Table of change in volume per atom and density of states near the Fermi level for point defects in crystals that contain titanium

The table lists the change in volume per atom and density of states near the Fermi level of 18 point defects in crystals that contain titanium, as calculated with PBE in VASP.

```
crystal    crystal structure                                           defect  change in volume (%)  DOS within 0.4 eV of the Fermi level (states/eV per atom)
TiMn2               P6_3/mmc                                         12.5% Cr                 0.823                                                       1.28
TiCu                    Amm2                                         16.7% Zr                 3.615                                                       1.00
Ti2AlGa                 Pmmm  6.25% Ta, +1% biaxial strain in the (001) plane                 0.219                                                       0.80
LaTiSi2               Pmc2_1                                           25% Nb                -0.124                                                       0.75
ZrTi2H3                 Ama2                       Mo-doped, cell of 24 atoms                -2.789                                                       0.65
Ti3TaSi4                Pmmm                                         12.5% As                 2.042                                                       0.58
TiAl2                   Cmmm                       Ta-doped, cell of 36 atoms                 0.115                                                       0.48
TiH2                fluorite                        O-doped, cell of 24 atoms                 3.337                                                       0.45
TiN                rock salt                       Nb-doped, cell of 32 atoms                 0.873                                                       0.42
HfTi3Si4                  Pm                                           25% Ge                 2.030                                                       0.40
TiSi2                   Fddd  25% Sb, +2.4% biaxial strain in the (001) plane                 5.431                                                       0.39
HfTi2CN2                P3m1                        W-doped, cell of 24 atoms                -1.436                                                       0.38
Hf3Ti2N5                R-3m                                          6.67% C                 0.523                                                       0.37
Hf5TiN6                P-3m1                                          4.17% C                 0.307                                                       0.32
Ti2CN                 P4/mmm                       Sn-doped, cell of 32 atoms                 2.232                                                       0.31
TiTaC2                  R-3m                        N-doped, cell of 28 atoms                -0.301                                                       0.31
TiSiN2                  R-3m                       Mo-doped, cell of 28 atoms                 0.552                                                       0.26
Hf7TiC4N4               Pmm2                       Zr-doped, cell of 32 atoms                 0.258                                                       0.20
```

The largest change in volume per atom in the table is found for TiSi2 with 25% Sb (5.431 %), the smallest for Mo-doped ZrTi2H3 (-2.789 %). Within this set, the density of states near the Fermi level and the change in volume per atom vary without a clear connection.